Results for crystals of space group Pm: Young's modulus, density and bulk modulus

The table lists the Young's modulus, density and bulk modulus of 11 crystals of space group Pm, calculated with EAM in LAMMPS 22 Jul 2025.

```
crystal         Young's modulus (GPa)  density (g/cm³)  bulk modulus (GPa)
TaW2Mo3                        320.80           14.415              270.60
FeCo2Pd5                       156.81           10.781              194.31
FeCo2NiPd4                     147.89           10.342              179.14
Fe2Ni8PdPt                     167.14           10.594              172.95
FeCo2Ni5                       190.58            8.790              170.93
CoNi5Cu2                       201.46            8.938              162.62
Fe3Co3Ni3Pd2Pt                 138.49           10.620              158.35
Fe7Co4Ni3                      121.12            8.372              140.54
NiCu8Ag6Pt                      92.36           10.331              115.75
AlCuAg4                         98.37            8.917              110.51
AlNi2Cu3                        85.17            7.566               81.43
```

TaW2Mo3 has the highest Young's modulus in the table, at 320.80 GPa, and AlNi2Cu3 the lowest, at 85.17 GPa. Ranking the crystals by bulk modulus and by Young's modulus gives broadly similar orders, with a higher bulk modulus usually meaning a higher Young's modulus. Counter to this tendency, the Young's modulus of FeCo2Pd5 (156.81 GPa) is lower than that of CoNi5Cu2 (201.46 GPa), even though the bulk modulus of FeCo2Pd5 is higher (194.31 GPa vs 162.62 GPa). Among the 4 crystals that contain copper, the mean Young's modulus is 119.34 GPa, against 177.55 GPa for all other entries. Whether each of these crystals can actually be made lies outside what such calculations show, and some exist only on paper.